**Lattice parameter a, maximum atomic spin moment and formation energy of crystals of space group I4cm**

Listed here are 10 crystals of space group I4cm with their lattice parameter a, maximum atomic spin moment and formation energy, as calculated with PBE+U in VASP. Mean atomic masses are taken from the formula of each crystal. They are not calculated results.

```
crystal	a (Å)	mean atomic mass (u)	max. spin moment of an atom (μB)	formation energy (eV/atom)
VMn2P2O9	9.10	26.20	4.6	-2.556
Mn2FeAs2O9	9.39	32.83	4.5	-1.680
MnZn2P2O9	9.10	27.97	3.6	-2.188
VCo2P2O9	9.08	26.77	2.8	-2.312
Mg2MnAs2O9	9.12	28.38	2.7	-2.056
CaCo2B2O6	8.97	25.05	2.7	-2.371
VNi2P2O9	9.08	26.73	1.8	-2.287
VZn2P2O9	9.05	27.69	1.1	-2.443
Mg2VAs2O9	9.24	28.10	1.1	-2.312
VZn2As2O9	9.26	33.97	1.1	-1.876
```

The highest formation energy in the table belongs to Mn2FeAs2O9 (−1.680 eV/atom), the lowest to VMn2P2O9 (−2.556 eV/atom). On the whole, the mean atomic mass is higher where the formation energy is higher. VNi2P2O9 has a higher formation energy than VZn2P2O9 (−2.287 eV/atom against −2.443 eV/atom), yet its mean atomic mass is lower: 26.73 u against 27.69 u. I compared the 4 crystals that contain arsenic with the remainder. Their mean formation energy is −1.981 eV/atom, that of the others −2.360 eV/atom.